**Calculated shear modulus, density and bulk modulus of elemental crystals**

Listed below are 9 elemental crystals with their shear modulus, density and bulk modulus, all calculated with MACE-MPA-0 using MACE 0.3.16.

```
crystal  structure  shear modulus (GPa)  density (g/cm³)  bulk modulus (GPa)
C         P4_32_12                  446            3.638                 442
Sn           Pm-3m                   16            6.750                  45
Ge           Pm-3m                   27            6.051                  63
V              bcc                   20            6.397                 185
Ge        P4_32_12                   37            5.493                  64
W              bcc                  151           19.081                 368
Sb           Pm-3m                   24            6.747                  47
Ge         diamond                   42            5.158                  73
Sn         diamond                   11            5.507                  36
```

C has the highest shear modulus in the set, 446 GPa, while Sn (diamond) has the lowest shear modulus, 11 GPa. As a tendency, the shear modulus increases with the bulk modulus. V and Ge (Pm-3m) are one exception to this tendency: V has the higher bulk modulus (185 GPa against 63 GPa), yet its shear modulus is lower (20 GPa against 27 GPa).